Table below has 11 crystals that contain aluminium. Columns: bulk modulus and Young's modulus. All values calculated with SevenNet-l3i5 in SevenNet 0.13.0.

```
crystal            bulk modulus (GPa)  Young's modulus (GPa)
Al3Ga2InSb6 (Cm)                   38                  43.87
Al2InSb3 (P3m1)                    42                  40.93
Al2Ga2InAs5 (Cm)                   59                  74.63
Al6As5P (P31m)                     69                  83.75
Sr3CaAl6O13 (R3m)                  85                  83.69
MnAl2FeF10 (C2/m)                  93                 107.27
Hf8Al3Ga (P422)                   113                  93.86
ScAlO3 (C2/m)                     154                 193.01
Zn6Al3GaO12 (Pm)                  164                 134.10
YSc4AlIn2N8 (Pm)                  165                 227.28
ScAlO3 (R3c)                      185                 245.43
```

Young's modulus runs from 40.93 GPa for Al2InSb3 up to 245.43 GPa for ScAlO3 (R3c). Crystals with a higher Young's modulus mostly have a higher bulk modulus too. Not without exceptions. Al3Ga2InSb6 is an exception with respect to Al2InSb3. Its Young's modulus is higher (43.87 GPa against 40.93 GPa), but its bulk modulus is lower (38 GPa against 42 GPa). 3 crystals contain scandium. Their mean Young's modulus is 221.91 GPa. The others average 82.76 GPa.